For 7 crystals that contain gallium, the effective hole mass and minimum direct gap given here were computed at the mBJ level using VASP. The crystal structures used here had previously been relaxed with PBEsol. The mean atomic mass column follows from the formula of each crystal and is included for reference.

```
crystal    structure  hole mass (mₑ)  minimum direct gap (eV)  mean atomic mass (u)
ScGaO3           R3m            0.98                     4.18                    33
ScAl2GaN4       P2/m            0.68                     2.83                    28
GaAlP2          P3m1            0.40                     2.52                    40
GaAl3As4        P3m1            0.30                     1.89                    56
Al5Ga2As7         C2            0.27                     2.41                    57
Al2GaAs3        Imm2            0.27                     2.31                    58
AlGa2BAs4         Pm            0.24                     0.85                    60
```

Among the crystals listed, ScGaO3 has the largest minimum direct gap, at 4.18 eV, while AlGa2BAs4 has the smallest, at 0.85 eV. In general, the effective hole mass rises with the minimum direct gap, though not in every case. One departure concerns Al5Ga2As7 and GaAl3As4. The minimum direct gap is 2.41 eV for Al5Ga2As7 and 1.89 eV for GaAl3As4, while the effective hole mass is 0.27 mₑ and 0.30 mₑ respectively, so the effective hole mass of Al5Ga2As7 is smaller despite the larger minimum direct gap.